The table below lists the band gap, surface energy, work function and mean nearest-neighbour distance of 10 films that contain sulfur. All values were calculated with PBE in VASP.

| crystal | crystal structure | film | band gap (eV) | surface energy (J/m²) | work function (eV) | mean nearest-neighbour distance (Å) |
|---|---|---|---|---|---|---|
| As2Te2S(010) | C2/m | 5.8 Å | 0.0 | 0.193 | 4.64 | 2.456 |
| HfTiS4(010) | Pc | 6.0 Å | 0.0 | 0.286 | 5.60 | 2.402 |
| NiS2(001) | Pnma | 8.3 Å | 0.0 | 0.325 | 5.08 | 2.173 |
| TiS2(001) | Fd-3m | 7.4 Å | 0.0 | 0.367 | 5.72 | 2.349 |
| YbTlSeS(11-20) | R3m | 4.2 Å | 0.0 | 0.406 | 4.84 | 2.713 |
| NiS(10-10) | NiAs type | 14.9 Å | 0.0 | 0.454 | 5.37 | 2.348 |
| ReTeS(001) | F-43m | 15.2 Å | 0.0 | 0.490 | 4.71 | 2.487 |
| YS(001) | rock salt | 13.8 Å | 0.0 | 0.514 | 2.45 | 2.715 |
| TiTaS2(100) | Imm2 | 8.2 Å | 0.0 | 1.504 | 3.81 | 2.454 |
| Hf2S(10-10) | P6_3/mmc | 11.7 Å | 0.0 | 2.042 | 3.93 | 2.586 |

The mean nearest-neighbour distance ranges from 2.173 Å for NiS2(001) to 2.715 Å for YS(001). There is a general tendency for the work function to be smaller where the mean nearest-neighbour distance is larger. The tendency does not hold for every pair. Compare YbTlSeS(11-20) and TiTaS2(100): YbTlSeS(11-20) has the larger mean nearest-neighbour distance (2.713 Å against 2.454 Å), while its work function is larger (4.84 eV against 3.81 eV). A further exception concerns HfTiS4(010) and NiS2(001): HfTiS4(010) has the larger mean nearest-neighbour distance (2.402 Å against 2.173 Å), yet its work function is larger than that of NiS2(001) (5.60 eV against 5.08 eV). For YbTlSeS(11-20) the mean nearest-neighbour distance is 2.713 Å and for YS(001) it is 2.715 Å, almost the same value. The work function, on the other hand, is 4.84 eV for YbTlSeS(11-20) and 2.45 eV for YS(001).